## The density and volume per atom of crystals that contain arsenic

For 12 crystals that contain arsenic, the table gives the density and volume per atom as MACE-MPA-0+D3(BJ) calculations in MACE yield them. Unlike the other columns, the mean atomic mass needs no calculation, since the formula fixes it.

```
crystal     structure  density (g/cm³)  volume per atom (Å³)  mean atomic mass (u)
GaAs             Pa-3              5.7                 21.18                  72.3
Sb3AsSe6           Cm              6.0                 25.13                  91.4
AlGa2As2P        Imm2              4.4                 21.90                  57.9
Mg2AsCl          P3m1              2.9                 22.74                  39.7
In6SbAs2P3       P31m              5.2                 28.05                  87.8
GaIn3As4           Pm              5.4                 27.33                  89.2
Ga2InAs3       C222_1              5.3                 24.79                  79.8
ZnInAsTe          R3m              5.6                 28.55                  95.7
CuAsBr4          C2/m              4.8                 26.46                  76.3
Ga6SbAs2P3         Cm              4.8                 22.36                  65.2
Ga5As3P2          R3m              4.8                 21.78                  63.5
Ga5InAs6         Pmm2              5.3                 23.79                  76.1
```

Crystals with a higher mean atomic mass tend to have a higher density as well. Compare In6SbAs2P3 with GaAs: the mean atomic mass of In6SbAs2P3, 87.8 u, exceeds that of GaAs, 72.3 u, yet the density of In6SbAs2P3, 5.2 g/cm³, is lower than the 5.7 g/cm³ of GaAs. The volume per atom explains why In6SbAs2P3 is less dense than GaAs although its atoms are heavier: 28.05 Å³ for In6SbAs2P3, against 21.18 Å³ for GaAs. Of all entries, Sb3AsSe6 shows the highest density (6.0 g/cm³), while Mg2AsCl shows the lowest (2.9 g/cm³).